Results for crystals of space group Cmc2_1: net spin moment per atom and band gap on the k-point mesh

For 19 crystals of space group Cmc2_1, the net spin moment per atom and band gap on the k-point mesh were calculated with r2SCAN in VASP. The values are collected in the following table. Structural relaxation preceded these calculations and was performed with PBE+U. A gap below 0.1 eV counts as zero.

| crystal | net moment per atom (μB) | gap on the k-point mesh (eV) |
|---|---|---|
| YSc2CrO6 | 0.300 | 1.53 |
| Cr3Ni2O8 | 0.154 | 0.00 |
| BaV2Fe2O9 | 0.000 | 1.73 |
| BaNb2V2O9 | 0.286 | 0.53 |
| SrV2Ru2O9 | 0.135 | 0.00 |
| MnAg2O3 | 0.500 | 0.00 |
| Sc3NiO6 | 0.300 | 1.15 |
| Mn2GeO5 | 1.000 | 0.17 |
| SrFeCo4O7 | 0.310 | 0.00 |
| Lu3CrO6 | 0.300 | 1.39 |
| BaMn4InO7 | 0.015 | 0.00 |
| Co2Bi3O7 | 0.417 | 0.00 |
| BaMnFeO4 | 0.000 | 0.62 |
| Y2TiCrO7 | 0.000 | 0.43 |
| Ca2MgCr2O7 | 0.333 | 0.35 |
| Nb2CdNi2O9 | 0.209 | 0.00 |
| SrNb2Co2O9 | 0.000 | 0.89 |
| Mn2In3CoO9 | 0.000 | 0.58 |
| Y3CoO6 | 0.400 | 0.91 |

Knowing the net spin moment per atom of a crystal in this table gives no clear indication of its band gap on the k-point mesh.